**Table of volume per atom, Poisson's ratio and longitudinal speed of sound for crystals that contain oxygen**

Calculations with MACE-MPA-0 in MACE 0.3.16 gave the volume per atom, Poisson's ratio and longitudinal speed of sound listed here for 12 crystals that contain oxygen.

```
crystal,structure,volume per atom (Å³),Poisson's ratio,longitudinal speed of sound (km/s)
NbO2,I4_1/a,12.205,0.3533,7.30
ScZn3InO6,R3m,12.918,0.3403,6.01
Ca2TaBiO6,C2/m,14.369,0.3286,5.56
Ga2InBiO6,P-3m1,12.874,0.3276,5.69
TaNbV2O10,Pm,13.598,0.3126,6.17
SiSn3O8,C2,13.410,0.3113,5.44
VSnO4,P-42_1m,11.399,0.3106,7.48
LaScAl2O6,P4/mmm,10.369,0.2770,7.95
BaSrCuO3,Pmmn,16.199,0.2764,5.12
LaYCO,R3m,17.153,0.2742,5.99
Ba6GeSnO2,Fm-3m,32.330,0.2632,3.68
NaTa2O6,Fd-3m,16.718,0.2379,5.53
```

Where the volume per atom is larger, the longitudinal speed of sound is mostly lower. LaYCO and SiSn3O8 go against this tendency. The volume per atom of LaYCO is larger (17.153 Å³ against 13.410 Å³), yet its longitudinal speed of sound is higher: 5.99 km/s against 5.44 km/s. The largest volume per atom in the table belongs to Ba6GeSnO2, at 32.330 Å³, and the smallest to LaScAl2O6, at 10.369 Å³.